The table that follows gives calculated values of elastic constant C12, density and elastic constant C11 for 11 crystals with the cubic perovskite structure. All calculations were run in SevenNet 0.13.0 with SevenNet-l3i5.

| crystal | C12 (GPa) | density (g/cm³) | C11 (GPa) |
|---|---|---|---|
| LiPbBr3 | 3.9 | 3.6 | 43 |
| KSnF3 | 20.9 | 3.4 | 85 |
| MgAgF3 | 47.7 | 5.0 | 135 |
| SrZrO3 | 72.8 | 5.1 | 317 |
| SrHfO3 | 76.8 | 7.3 | 339 |
| NbPbO3 | 96.9 | 8.3 | 302 |
| SrTiO3 | 97.9 | 5.0 | 301 |
| CaTaO3 | 99.0 | 6.9 | 394 |
| AlInO3 | 140.9 | 6.1 | 295 |
| BaSiO3 | 170.2 | 6.3 | 246 |
| GaCoO3 | 183.3 | 5.8 | 229 |

No crystal in the table exceeds NbPbO3 in density (8.3 g/cm³), and none falls below KSnF3 (3.4 g/cm³). Crystals with a higher density tend to have a higher elastic constant C11 as well. A comparison of BaSiO3 with SrZrO3 runs the other way. With 6.3 g/cm³ against 5.1 g/cm³, the density of BaSiO3 is higher, while its elastic constant C11, 246 GPa against 317 GPa, is lower. Averaged over the 8 crystals that contain oxygen, the density is 6.3 g/cm³, whereas the others average 4.0 g/cm³. A clear trend appears in SrTiO3 5.0 g/cm³, SrZrO3 5.1 g/cm³, SrHfO3 7.3 g/cm³: with each step down the group, the density increases.